The table lists the density of states near the Fermi level and defect formation energy of 11 point defects in crystals that contain nitrogen, calculated with r2SCAN in VASP 6.6.1.

```
crystal    crystal structure                                      defect  DOS within 0.4 eV of the Fermi level (states/eV per atom)  defect formation energy (eV)
SrN2                  I4/mmm            H interstitial, cell of 25 atoms                                                      0.494                           0.7
Ti3AlN4                P-43m         Ti-on-Al antisite, cell of 32 atoms                                                      0.444                          −1.5
Ta4Nb4CN3               P3m1            C interstitial, cell of 49 atoms                                                      0.418                          −0.9
ZrMoN2                 P-6m2            O interstitial, cell of 33 atoms                                                      0.391                          −1.6
Ti6CN5                  C2/m            C interstitial, cell of 25 atoms                                                      0.381                           6.2
TaWN2                   Pmm2          Ta-on-W antisite, cell of 32 atoms                                                      0.350                          −2.3
W3Mo5N8                   Pm  Mo vacancy (site 4 of 5), cell of 31 atoms                                                      0.337                           0.5
Hf2AlN              P6_3/mmc         Al-on-Hf antisite, cell of 32 atoms                                                      0.319                           2.3
ZrHfN2                    Pm  Hf vacancy (site 1 of 3), cell of 23 atoms                                                      0.251                           2.5
Hf3CN2                I4/mmm           N-on-C antisite, cell of 30 atoms                                                      0.228                          −1.4
Hf2CN                 P4/mmm           N-on-C antisite, cell of 32 atoms                                                      0.223                          −1.5
```

In this table, the defect formation energy and the density of states near the Fermi level show no clear relation. The highest defect formation energy belongs to the C interstitial in Ti6CN5 (6.2 eV), the lowest defect formation energy to the Ta-on-W antisite in TaWN2 (−2.3 eV). All defects are taken as neutral. Their energies are given for exchange of atoms with the pure elements.